This table collects our PBEsol results for the static permittivity, refractive index, Poisson's ratio and elastic constant C11 of 7 crystals of space group P3m1 that contain carbon. We run all calculations in VASP 6.6.1.

```
crystal,static relative permittivity,long-wavelength refractive index,Poisson's ratio,C11 (GPa)
InSiCN,11.46,2.703,0.259,311
TiSiC2,19.65,3.587,0.311,346
GeSiC2,10.79,2.754,0.177,451
SiC,10.54,2.676,0.172,479
SiSnC2,12.04,2.893,0.220,334
ZnSiCS,11.04,2.796,0.242,259
Si4SnC5,11.15,2.770,0.195,422
```

Sorting the rows by static permittivity shows that the Poisson's ratio mostly grows along with it, so a higher static permittivity tends to mean a higher Poisson's ratio. SiSnC2 and InSiCN go against this tendency. The static permittivity of SiSnC2 is higher (12.04 against 11.46), yet its Poisson's ratio is lower (0.220 against 0.259). TiSiC2 has the highest static permittivity in the table, 19.65, and SiC has the lowest static permittivity, 10.54.